### Results for point defects in crystals that contain aluminium: distance to the site's neighbours and substitution energy

This table covers 14 point defects in crystals that contain aluminium. For each it gives distance to the site's neighbours and substitution energy, as calculated with SevenNet-l3i5 using SevenNet.

| crystal | crystal structure | defect | mean distance to neighbours (Å) | substitution energy (eV) |
|---|---|---|---|---|
| AlF3 | Cmcm | Sn-doped, cell of 24 atoms | 2.131 | 6.00 |
| Nb3Al5 | Pmmm | In-doped, cell of 32 atoms | 2.949 | 0.71 |
| GaAlN2 | Cm | Zn-doped, cell of 32 atoms | 2.031 | 2.02 |
| AlGaCl6 | – | Pb-doped, sheet, cell of 32 atoms | 2.814 | 0.88 |
| AlBN2 | Pmc2_1 | Zn-doped, cell of 64 atoms | 1.999 | 2.20 |
| Al3AsN2 | Imm2 | S-doped, cell of 30 atoms | 2.389 | −1.24 |
| Al5GaN6 | Cm | Ge-doped, cell of 24 atoms | 2.032 | 4.01 |
| Al2GaInO6 | R3 | Cd-doped, cell of 40 atoms | 2.303 | 3.21 |
| AlGa2In3N6 | Cm | C-doped, cell of 36 atoms | 2.011 | 2.56 |
| VAl3 | I4/mmm | Ge-doped, cell of 36 atoms | 2.758 | 0.15 |
| V2AlC | P6_3/mmc | Zn-doped, cell of 32 atoms | 2.832 | 0.20 |
| NbAl10Mo | R-3 | Ta-doped, cell of 48 atoms | 2.824 | 0.37 |
| ScAl2N3 | P-3m1 | S-doped, cell of 36 atoms | 2.348 | 2.50 |
| Al6Ni2IrRu3 | P4mm | Cu-doped, cell of 24 atoms | 2.608 | 0.77 |

Sn-doped AlF3 has the highest substitution energy in the table, 6.00 eV. S-doped Al3AsN2 has the lowest substitution energy, −1.24 eV. Crystals with a larger distance to the site's neighbours mostly have a lower substitution energy. Not every pair fits. For Sn-doped AlF3 the distance to the site's neighbours is 2.131 Å, for Zn-doped AlBN2 it is 1.999 Å, so Sn-doped AlF3 has the larger distance to the site's neighbours. Its substitution energy, 6.00 eV, is still higher than that of Zn-doped AlBN2, 2.20 eV.

The defects are neutral. Their energies are for atoms exchanged with the pure elements.